We calculate the electron affinity and minimum direct gap of 15 films that contain oxygen with PBE+D3(BJ), using CP2K, and collect the results in the table below. A relaxation with PBE precedes these calculations and fixes the structures.

| crystal | crystal structure | film | electron affinity (eV) | minimum direct gap (eV) |
|---|---|---|---|---|
| In2O3(0001) | R-3c | 9.8 Å | 5.170 | 1.32 |
| LaCuSO(100) | P4/nmm | 4.0 Å | 2.858 | 1.43 |
| Mg2ZnO3(010) | C2/m | 9.1 Å | 3.859 | 1.44 |
| AlInO3(11-20) | R3c | 10.4 Å | 5.025 | 1.70 |
| ZnSnO3(0001) | R-3 | 9.5 Å | 5.142 | 1.92 |
| MgGeO3(001) | C2/c | 10.3 Å | 4.744 | 2.01 |
| MgZnO2(11-20) | P3m1 | 9.9 Å | 3.687 | 2.06 |
| AlGaO3(11-20) | R-3 | 9.9 Å | 5.025 | 2.14 |
| Mg3Zn2O5(010) | Immm | 6.4 Å | 2.865 | 2.31 |
| MgSiO3(001) | C2/m | 5.6 Å | 3.910 | 2.64 |
| LiAlO2(11-20) | R-3m | 5.7 Å | 2.470 | 3.52 |
| Lu2O3(0001) | P-3m1 | 11.5 Å | 2.790 | 3.79 |
| La2O3(0001) | P-3m1 | 6.2 Å | 1.796 | 3.92 |
| KBrO3(11-20) | R3m | 9.1 Å | 2.455 | 4.18 |
| SiO2(110) | C222_1 | 4.4 Å | 2.685 | 5.78 |

- Sorting by electron affinity, we find that the minimum direct gap mostly falls as the electron affinity rises.
- A comparison of AlGaO3(11-20) and LaCuSO(100) runs against this tendency. AlGaO3(11-20) has the larger electron affinity of the two (5.025 eV against 2.858 eV), while its minimum direct gap (2.14 eV) is larger than that of LaCuSO(100) (1.43 eV).
- SiO2(110) has the largest minimum direct gap in the table (5.78 eV), and In2O3(0001) has the smallest minimum direct gap (1.32 eV).